**Films that contain lithium and their surface energy, work function and band gap**

This section treats 13 films that contain lithium. The table gives their surface energy, work function and band gap, each computed with r2SCAN in GPAW.

| crystal | crystal structure | film | surface energy (J/m²) | work function (eV) | band gap (eV) |
|---|---|---|---|---|---|
| LiLu2Pt(110) | Heusler | 4.8 Å | 1.11 | 3.406 | 0.0 |
| LiCoAs(001) | P4/nmm | 12.1 Å | 0.43 | 2.885 | 0.0 |
| LiC6(10-10) | P6/mmm | 11.2 Å | 4.04 | 5.661 | 0.0 |
| LiIn(110) | CsCl type | 9.4 Å | 0.42 | 3.463 | 0.0 |
| LiZn3(0001) | P6_3/mmc | 6.4 Å | 0.93 | 4.272 | 0.0 |
| Ba2Li2CS(11-20) | P-6m2 | 4.1 Å | 0.37 | 2.094 | 0.0 |
| Li3Ga2(0001) | R-3m | 13.8 Å | 1.95 | 4.405 | 0.0 |
| LiCdPtSn(110) | F-43m | 9.2 Å | 0.71 | 4.013 | 0.0 |
| LiMgPdSn(110) | F-43m | 4.5 Å | 0.85 | 3.802 | 0.0 |
| Li2GaAu(110) | F-43m | 6.5 Å | 0.93 | 3.713 | 0.0 |
| Li2CdGe(110) | Heusler | 9.0 Å | 0.47 | 3.520 | 0.0 |
| LiHg3(0001) | P6_3/mmc | 9.6 Å | 0.47 | 3.879 | 0.0 |
| LiRh2As(110) | Heusler | 10.3 Å | 0.96 | 4.028 | 0.0 |

A larger work function tends to go with a higher surface energy in this table. LiCdPtSn(110) and LiLu2Pt(110) depart from the trend. With a work function of 4.013 eV, LiCdPtSn(110) exceeds LiLu2Pt(110) (3.406 eV), yet the surface energy of LiCdPtSn(110), 0.71 J/m², is lower than that of LiLu2Pt(110), 1.11 J/m². LiC6(10-10) shows the highest surface energy in the table (4.04 J/m²), while Ba2Li2CS(11-20) shows the lowest (0.37 J/m²).